The table below lists the lattice parameter a, density and Fermi velocity of 8 crystals with the rock-salt structure, all of which I calculated with PBE+D3(BJ) in VASP 6.6.1.

| crystal | a (Å) | density (g/cm³) | mean Fermi velocity (×10⁵ m/s) |
|---|---|---|---|
| HgS | 5.4992 | 9.3 | 5.53 |
| PtTe | 5.5137 | 12.8 | 11.33 |
| AlAs | 5.2334 | 4.7 | 7.57 |
| GaAs | 5.3174 | 6.4 | 9.55 |
| SbTe | 6.2366 | 6.8 | 13.37 |
| InAs | 5.6716 | 6.9 | 8.27 |
| ZnSe | 5.2937 | 6.5 | 4.91 |
| BiTe | 6.4073 | 8.5 | 12.06 |

Crystals with a larger lattice parameter a mostly have a higher Fermi velocity as well, though this is a tendency and not a strict rule. For HgS and AlAs, the relation is reversed. The lattice parameter a of HgS is larger (5.4992 Å against 5.2334 Å), but its Fermi velocity is lower (5.53 ×10⁵ m/s against 7.57 ×10⁵ m/s).